Below are 14 crystals of space group R3m that contain phosphorus with their elastic constant C33, elastic constant C44, maximum zone-centre phonon frequency without LO shift and density, all calculated with PET-OMat-S using UPET 0.3.1.

| crystal | C33 (GPa) | C44 (GPa) | max. phonon at Γ, no LO shift (cm⁻¹) | density (g/cm³) |
|---|---|---|---|---|
| Ti2AlPt2P | 236.37 | 44.0 | 320 | 8.6 |
| Ni3Sn2PCl | 120.73 | 29.9 | 412 | 6.8 |
| In5Sb4P | 80.07 | 15.5 | 281 | 5.3 |
| In4Sb2AsP | 81.59 | 18.0 | 284 | 5.2 |
| In5SbAs3P | 89.88 | 20.9 | 288 | 5.2 |
| In4As3P | 99.38 | 23.5 | 293 | 5.1 |
| Ga5Sb4P | 101.47 | 26.4 | 325 | 5.1 |
| In5As2P3 | 105.27 | 25.4 | 308 | 4.9 |
| In4BAs2P3 | 131.69 | 26.2 | 597 | 4.8 |
| Ga7As3P4 | 143.76 | 38.8 | 361 | 4.5 |
| Al3Ga2Sb4P | 105.91 | 27.2 | 408 | 4.4 |
| Al5Sb4P | 107.89 | 26.3 | 410 | 3.8 |
| Cr3PO7 | 251.54 | 48.2 | 1047 | 3.8 |
| Al4InP4N | 183.12 | 34.5 | 679 | 3.0 |

Crystals with a higher elastic constant C44 mostly have a higher elastic constant C33. Al3Ga2Sb4P breaks this tendency: its elastic constant C44 is higher than that of In4BAs2P3 (27.2 GPa against 26.2 GPa), yet its elastic constant C33 is lower (105.91 GPa against 131.69 GPa). Across Al5Sb4P 26.3 GPa, Ga5Sb4P 26.4 GPa, In5Sb4P 15.5 GPa, where one element moves down its group, the elastic constant C44 shows no steady trend.